### Band gaps for crystals with the cubic perovskite structure that contain oxygen

The table lists the band gaps of 6 crystals with the cubic perovskite structure that contain oxygen, calculated with MS2 in VASP 6.6.1. Geometries come from an earlier relaxation with PBE. Mean atomic mass is taken from the formula, not from the calculations.

```
crystal  mean atomic mass (u)  band gap (eV)
SrZrO3                   45.4            3.6
BaTiO3                   46.6            2.0
BaZrO3                   55.3            3.4
BaSnO3                   60.8            0.8
BaTaO3                   73.3            0.0
SnPbO3                   74.8            1.6
```

In most cases, the band gap is smaller where the mean atomic mass is higher. Compare BaZrO3 and BaTiO3: mean atomic mass 55.3 u against 46.6 u, band gap 3.4 eV against 2.0 eV. Despite the higher mean atomic mass, BaZrO3 has the larger band gap. BaTaO3 sits at the bottom in band gap with 0.0 eV. SrZrO3 sits at the top with 3.6 eV.